Gold-doped crystals and their distance to the site's neighbours, change in volume per atom, density of states near the Fermi level and substitution energy

We ran PBE calculations in the unnamed code on 11 gold-doped crystals, and what you see in the table are the resulting distance to the site's neighbours, change in volume per atom, density of states near the Fermi level and substitution energy.

```
crystal    crystal structure                                                               defect  mean distance to neighbours (Å)  change in volume (%)  DOS within 0.4 eV of the Fermi level (states/eV per atom)  substitution energy (eV)
Cu3HgC                  R-3m                                           Au-doped, cell of 35 atoms                           2.7914                 -0.83                                                        0.3                    -0.504
Mg2AgPd                 Cmmm  Au-doped, +1.2% biaxial strain in the (110) plane, cell of 32 atoms                           3.0654                 -0.15                                                        0.4                    -0.758
PtIr7                   C2/m                                           Au-doped, cell of 32 atoms                           2.7849                  0.43                                                        1.1                     1.064
Ti3Pd5                P4/mmm                                           Au-doped, cell of 32 atoms                           2.7965                  0.51                                                        0.8                     0.107
TaCo2Ir               P4/mmm                                           Au-doped, cell of 32 atoms                           2.6850                  0.57                                                        0.9                     1.074
NiPd5                  P-3m1                                           Au-doped, cell of 24 atoms                           2.8048                  0.71                                                        1.4                    -0.139
PdPt5Si3                  C2                                           Au-doped, cell of 36 atoms                           2.7574                  0.72                                                        0.3                     1.255
Zr5CuPb3            P6_3/mcm                                           Au-doped, cell of 36 atoms                           2.8537                  0.82                                                        0.8                    -0.517
Ru                       fcc                                           Au-doped, cell of 27 atoms                           2.7624                  0.97                                                        1.1                     0.583
LaCu2Ge2              I4/mmm                                           Au-doped, cell of 25 atoms                           2.5935                  1.63                                                        0.3                    -0.092
Co4NiSi10               C2/m                                           Au-doped, cell of 30 atoms                           2.5297                  3.38                                                        0.2                     2.151
```

The distance to the site's neighbours spans from 2.5297 Å for Au-doped Co4NiSi10 up to 3.0654 Å for Au-doped Mg2AgPd. Now compare substitution energy with distance to the site's neighbours: crystals with a higher substitution energy mostly have a smaller distance to the site's neighbours. Against the trend, Au-doped PtIr7 has a higher substitution energy than Au-doped LaCu2Ge2, 1.064 eV against -0.092 eV, and a distance to the site's neighbours that is larger, 2.7849 Å against 2.5935 Å. Averaged over the 4 crystals that contain palladium, the distance to the site's neighbours is 2.8560 Å, while the others come to 2.7144 Å. So the defects are taken as neutral, and each energy refers to atoms being exchanged with the pure elements.